Below are 8 crystals of three elements. Their transverse speed of sound and minimum optical phonon frequency were calculated with MACE-MPA-0. The program was MACE 0.3.16.

```
crystal   structure  transverse speed of sound (km/s)  min. optical phonon at Γ (cm⁻¹)
SiSnS4           P2                              1.49                               13
Ag3I2Br       P-3m1                              1.15                               15
SiSn2Pb      P2_1/m                              1.23                               23
Ga7As3P4        R3m                              2.97                               38
Mg3Zn4O7        R3m                              3.24                               48
ZrHf5N6        C2/m                              3.20                               84
Ta3AlC4        C2/m                              3.77                               96
ZrSiS        P4/nmm                              4.70                              142
```

The minimum optical phonon frequency ranges from 13 cm⁻¹ for SiSnS4 to 142 cm⁻¹ for ZrSiS. The transverse speed of sound and the minimum optical phonon frequency tend to rise together. There may be exceptions. Compare SiSnS4 with Ag3I2Br. SiSnS4 has a transverse speed of sound of 1.49 km/s, Ag3I2Br one of 1.15 km/s. Still, SiSnS4 has a lower minimum optical phonon frequency, with 13 cm⁻¹ against 15 cm⁻¹.